Crystals of four elements with their calculated mean nearest-neighbour distance, maximum atomic spin moment and formation energy

Below are 14 crystals of four elements with their mean nearest-neighbour distance, maximum atomic spin moment and formation energy. The values come from rev-vdW-DF2 calculations run in VASP 6.6.1. The mean atomic mass is given for reference. It is derived from the formula, not computed.

```
crystal,structure,mean nearest-neighbour distance (Å),mean atomic mass (u),max. spin moment of an atom (μB),formation energy (eV/atom)
Cr2SnPbO6,P4mm,1.9361,52.6,2.060,-1.71
AlFeCl2O2,Pmm2,2.0410,31.0,3.405,-1.81
VCuP2S6,C2,2.1291,36.9,1.878,-0.48
Sr3Co2Cl2O5,I4/mmm,2.2445,44.3,1.203,-2.20
MnNiAs2S6,C2,2.3082,45.6,1.441,-0.30
MnNiSb2S6,C2,2.3653,55.0,2.449,-0.33
ReGeSe2S2,P3m1,2.4639,80.2,0.660,-0.15
HfVSeS3,P3m1,2.4815,67.4,1.135,-1.19
V2Mo2Se7S,P3m1,2.4924,73.2,0.837,-0.74
Mn2As3P2Br3,P31m,2.5035,63.6,3.986,-0.22
V3MoTe2Se6,Pm,2.5274,81.5,0.832,-0.59
Hf2VTe2S4,C2/m,2.5460,87.9,1.350,-1.14
Mo2GePbTe6,R3,2.7739,123.7,1.872,0.04
Lu2MnGeTe5,P3m1,2.9304,123.9,4.186,-0.71
```

At one end of the maximum atomic spin moment column stands Lu2MnGeTe5 with 4.186 μB. At the other end stands ReGeSe2S2 with 0.660 μB. The maximum atomic spin moment does not follow the mean atomic mass in any consistent way here. Splitting the table helps here. The 4 crystals that contain selenium have a mean maximum atomic spin moment of 0.866 μB, the others one of 2.383 μB. The mean atomic mass of Mo2GePbTe6 is 123.7 u, close to the 123.9 u of Lu2MnGeTe5. The maximum atomic spin moment, however, is 1.872 μB for Mo2GePbTe6 and 4.186 μB for Lu2MnGeTe5.